We calculated the band gap, mean nearest-neighbour distance and ionisation energy of 11 films that contain oxygen with PBEsol, using Quantum ESPRESSO, and collected the results in the table below.

| crystal | crystal structure | film | band gap (eV) | mean nearest-neighbour distance (Å) | ionisation energy (eV) |
|---|---|---|---|---|---|
| BaSr4O5(010) | Immm | 7.8 Å | 2.16 | 2.529 | 3.39 |
| Bi2O3(0001) | R-3c | 9.2 Å | 1.99 | 2.198 | 4.00 |
| BaSrTiO4(100) | I4mm | 9.8 Å | 1.71 | 2.125 | 3.80 |
| ZrTiO4(001) | P2_1 | 10.1 Å | 2.67 | 1.962 | 4.32 |
| Ga2O3(0001) | R-3c | 11.2 Å | 2.84 | 1.889 | 6.92 |
| TiO2(001) | C2/m | 12.5 Å | 2.55 | 1.851 | 6.96 |
| AlInO3(010) | Cc | 12.1 Å | 2.18 | 1.807 | 6.59 |
| Al2O3(0001) | R-3c | 8.7 Å | 4.86 | 1.798 | 6.67 |
| CdSe2O5(001) | C2/c | 13.1 Å | 3.13 | 1.771 | 6.64 |
| Ba2CaB2O6(100) | C2/m | 8.4 Å | 3.08 | 1.705 | 4.21 |
| BeO(10-10) | wurtzite | 9.3 Å | 5.72 | 1.586 | 7.11 |

Ordering the crystals by rising band gap puts them roughly in order of falling mean nearest-neighbour distance. BaSr4O5(010) and BaSrTiO4(100) are an exception. BaSr4O5(010) has a larger band gap than BaSrTiO4(100) (2.16 eV and 1.71 eV), but a larger mean nearest-neighbour distance (2.529 Å and 2.125 Å). Of all entries, BeO(10-10) has the largest band gap (5.72 eV) and BaSrTiO4(100) the smallest band gap (1.71 eV).